The maximum atomic spin moment, density of states near the Fermi level and distance to the site's neighbours below are computed values. We got them with PBEsol in Quantum ESPRESSO, for 6 point defects in crystals that contain zinc.

```
crystal  crystal structure                      defect  max. spin moment of an atom (μB)  DOS within 0.4 eV of the Fermi level (states/eV per atom)  mean distance to neighbours (Å)
Mn2ZnS4             spinel  Ga-doped, cell of 28 atoms                              1.86                                                        0.6                           2.2941
MnZn             CsCl type                    12.5% Ni                              2.81                                                        0.6                           2.4940
ZnNi                P4/mmm                      25% Fe                              2.08                                                        0.7                           2.5464
ZnCu             CsCl type                    12.5% Fe                              2.11                                                        0.3                           2.5018
TiZnPd2             P4/mmm                    12.5% Mn                              3.83                                                        0.8                           2.7247
ZnRu2Si             P4/mmm                    6.25% Fe                              2.30                                                        0.7                           2.6581
```

Put the density of states near the Fermi level next to the distance to the site's neighbours. Mostly, when one goes up, so does the other. But look at Ga-doped Mn2ZnS4 and ZnCu with 12.5% Fe. Ga-doped Mn2ZnS4 has the higher density of states near the Fermi level, 0.6 states/eV per atom against 0.3 states/eV per atom. Yet its distance to the site's neighbours is smaller: 2.2941 Å against 2.5018 Å. The density of states near the Fermi level runs from 0.3 states/eV per atom for ZnCu with 12.5% Fe up to 0.8 states/eV per atom for TiZnPd2 with 12.5% Mn.